## Calculated work function and density of states near the Fermi level of films that contain tantalum

For 11 films that contain tantalum, we calculated the work function and density of states near the Fermi level with LDA, using SIESTA, and the results are collected in the table below. All structures had previously been relaxed with r2SCAN, a different method from the one used for the properties.

\begin{tabular}{lrrrr}
\hline
crystal & crystal structure & film & work function (eV) & DOS within 0.2 eV of the Fermi level (states/eV per atom) \\
\hline
Ti2TaW3(11-20) & P3m1 & 9.0 Å & 4.45 & 1.198 \\
TaAlCo2(110) & Heusler & 4.2 Å & 4.42 & 1.131 \\
Ta4W(100) & I4/m & 7.3 Å & 3.90 & 0.989 \\
Ta8Pd(100) & I4/mmm & 19.3 Å & 3.51 & 0.941 \\
HfTaB2(110) & P4/mmm & 9.3 Å & 5.04 & 0.600 \\
Ta2NbSi6(001) & C222 & 19.7 Å & 4.29 & 0.569 \\
TiTaSi4(110) & F222 & 8.3 Å & 4.18 & 0.560 \\
Ta4NbC4(001) & I4/m & 4.4 Å & 3.59 & 0.502 \\
Ta2CN(11-20) & P3m1 & 8.1 Å & 4.25 & 0.448 \\
HfTa2Si6(001) & C222 & 19.9 Å & 4.20 & 0.419 \\
TiTaAl2C4(010) & C2/m & 7.7 Å & 4.88 & 0.337 \\
\hline
\end{tabular}

The density of states near the Fermi level ranges from 0.337 states/eV per atom for TiTaAl2C4(010) up to 1.198 states/eV per atom for Ti2TaW3(11-20). Sorting the crystals by work function brings no visible order to their density of states near the Fermi level. For the 3 crystals that contain carbon, the mean density of states near the Fermi level comes to 0.429 states/eV per atom, against 0.801 states/eV per atom for all others.